Maximum atomic spin moment and density of states near the Fermi level of crystals that contain gadolinium

Below are the maximum atomic spin moment and density of states near the Fermi level of 12 crystals that contain gadolinium. We calculated them with LDA, using PySCF 2.15.1. The geometries come from an earlier relaxation with PBEsol. Mean atomic mass comes from the chemical formula alone. No calculation was needed for it.

| crystal | max. spin moment of an atom (μB) | DOS within 0.2 eV of the Fermi level (states/eV per atom) | mean atomic mass (u) |
|---|---|---|---|
| SmGd (NiAs type) | 7.925 | 2.7 | 153.81 |
| GdCd (CsCl type) | 7.537 | 0.6 | 134.83 |
| GdAg (CsCl type) | 7.458 | 1.0 | 132.56 |
| GdAl2 (cubic Laves) | 7.436 | 0.4 | 70.40 |
| GdYGe2 (Amm2) | 7.264 | 0.5 | 97.85 |
| GdIn5Rh (P4/mmm) | 7.200 | 0.3 | 119.18 |
| GdSn3 (Cu3Au type) | 7.183 | 0.5 | 128.34 |
| GdC2 (I4/mmm) | 7.101 | 0.3 | 60.42 |
| GdRu3 (Cu3Au type) | 7.090 | 1.3 | 115.11 |
| GdRh3B (Pm-3m) | 7.083 | 0.7 | 95.36 |
| GdIr3 (Cu3Au type) | 7.062 | 1.0 | 183.48 |
| GdPt3 (Cu3Au type) | 6.986 | 0.7 | 185.62 |

Sorting by mean atomic mass does not sort by maximum atomic spin moment. In this set they seem unrelated. Of all the crystals here, SmGd has the largest maximum atomic spin moment: 7.925 μB. At the other end sits GdPt3, with 6.986 μB.